Table contents: ionisation energy, band gap and surface energy of 6 films that contain hafnium, from HSE06 calculations performed with the unnamed plane-wave code.

```
crystal,crystal structure,film,ionisation energy (eV),band gap (eV),surface energy (J/m²)
ScHfTaO6(100),P4_2nm,4.8 Å,8.824,5.616,1.18
HfO2(110),P2_1/c,10.8 Å,6.817,5.277,1.48
HfGeO4(101),I4_1/a,13.2 Å,7.251,5.144,1.63
Hf2CN4(11-20),P-3m1,8.8 Å,5.572,2.943,1.41
HfCu2Se3(110),C2/m,11.2 Å,5.955,1.728,0.47
Ba2HfSe4(100),I4/mmm,7.7 Å,4.670,1.595,0.44
```

The band gap of ScHfTaO6(100), 5.616 eV, is the maximum of the set. The minimum, 1.595 eV, belongs to Ba2HfSe4(100). A higher ionisation energy is mostly accompanied by a larger band gap.

Compared with HfO2(110), HfGeO4(101) has a higher ionisation energy (7.251 eV against 6.817 eV), while its band gap is smaller (5.144 eV against 5.277 eV). Averaged over the 3 crystals that contain oxygen, the band gap is 5.346 eV. The other crystals average 2.089 eV.